### Computed electron affinity and band gap: films with (11-20) faces that contain phosphorus

PBE+D3 calculations in SIESTA 5.4.2 give the electron affinity and band gap shown below for 8 films with (11-20) faces that contain phosphorus. Prior to these runs, each structure was relaxed with PBE.

```
crystal	crystal structure	film	electron affinity (eV)	band gap (eV)
InBSbP(11-20)	P3m1	5.9 Å	4.435	0.315
Al5As4P(11-20)	R3m	6.0 Å	4.951	0.315
Ga5As3P2(11-20)	R3m	6.0 Å	4.632	0.431
AlInP2(11-20)	R3m	6.1 Å	4.695	0.622
AlIn4As4P(11-20)	R3m	8.6 Å	3.866	1.154
Al2AsP(11-20)	R3m	7.9 Å	4.147	1.288
GaInAsP(11-20)	P3m1	4.1 Å	3.462	1.928
Al3As2P(11-20)	P3m1	4.0 Å	3.514	2.102
```

A larger electron affinity mostly goes with a smaller band gap. One case against the tendency is AlInP2(11-20) versus InBSbP(11-20): electron affinity 4.695 eV against 4.435 eV, but band gap 0.622 eV against 0.315 eV, so the band gap of AlInP2(11-20) is larger.